# Calculated change in volume per atom and distance to the site's neighbours of silicon-doped crystals

You'll find 7 silicon-doped crystals listed below together with their change in volume per atom and distance to the site's neighbours, each calculated with PET-OMAD-S using UPET.

| crystal | crystal structure | defect | change in volume (%) | mean distance to neighbours (Å) |
|---|---|---|---|---|
| TiRuGe | P4/nmm | Si-doped, cell of 24 atoms | -0.5 | 2.62 |
| Al3GaSb4 | P-4m2 | Si-doped, cell of 32 atoms | -1.5 | 2.44 |
| Nb4AsP3 | Cm | Si-doped, +1% biaxial strain in the (001) plane, cell of 24 atoms | 0.4 | 2.56 |
| Ge | R-3 | Si-doped, cell of 32 atoms | -0.6 | 2.44 |
| Al2GaSb3 | Imm2 | Si-doped, cell of 30 atoms | -1.6 | 2.44 |
| Al2Ga4P5N | C2 | Si-doped, cell of 36 atoms | -0.6 | 1.83 |
| NbP | Imm2 | Si-doped, −3% biaxial strain in the (100) plane, cell of 36 atoms | 0.2 | 2.53 |

- Si-doped Nb4AsP3 has the largest change in volume per atom in the table, at 0.4 %, and Si-doped Al2GaSb3 the smallest, at -1.6 %.
- If you compare two crystals, the one with the larger change in volume per atom usually has the larger distance to the site's neighbours as well.
- Si-doped Al2Ga4P5N goes against this: its change in volume per atom is larger than that of Si-doped Al2GaSb3 (-0.6 % against -1.6 %), yet its distance to the site's neighbours is smaller (1.83 Å against 2.44 Å).
- The mean change in volume per atom is -1.2 % for the 3 crystals that contain gallium and -0.1 % for all the others.